**Calculated maximum atomic spin moment and maximum gap near the Fermi level of point defects in crystals that contain bismuth**

Below are the maximum atomic spin moment and maximum gap near the Fermi level of 9 point defects in crystals that contain bismuth. All values were calculated with PBE in VASP 6.6.1.

```
crystal     crystal structure                                                              defect  max. spin moment of an atom (μB)  max. gap near the Fermi level (eV)
NaBiF4                   R-3m                                           S-doped, cell of 24 atoms                             0.513                                3.38
BiSbO4                   C2/c                                                            16.7% Pb                             0.226                                1.95
InBi2SbTe6                  –  Sb-on-Te antisite (next to 1 Bi and 2 In), sheet, cell of 20 atoms                             0.150                                0.46
In3BiO6                    R3                                          Pb-doped, cell of 30 atoms                             0.192                                1.10
BiVO4                I4_1/amd                                         V vacancy, cell of 35 atoms                             0.221                                1.45
NaBiS2                   R-3m                                  S-on-Bi antisite, cell of 28 atoms                             0.266                                0.77
Bi2Te2Se                    –                          Bi-on-Te antisite, sheet, cell of 35 atoms                             0.132                                0.74
NbBiO4                   Pnna                                           N-doped, cell of 48 atoms                             0.513                                1.84
TaNb2BiO10               Amm2                                          Mo-doped, cell of 28 atoms                             0.160                                0.72
```

As a tendency, crystals with a larger maximum gap near the Fermi level also showed a larger maximum atomic spin moment. The V vacancy in BiVO4 and the S-on-Bi antisite in NaBiS2 went against this. The V vacancy in BiVO4 had the larger maximum gap near the Fermi level, 1.45 eV against 0.77 eV, but its maximum atomic spin moment, 0.221 μB, was smaller than the 0.266 μB of the S-on-Bi antisite in NaBiS2.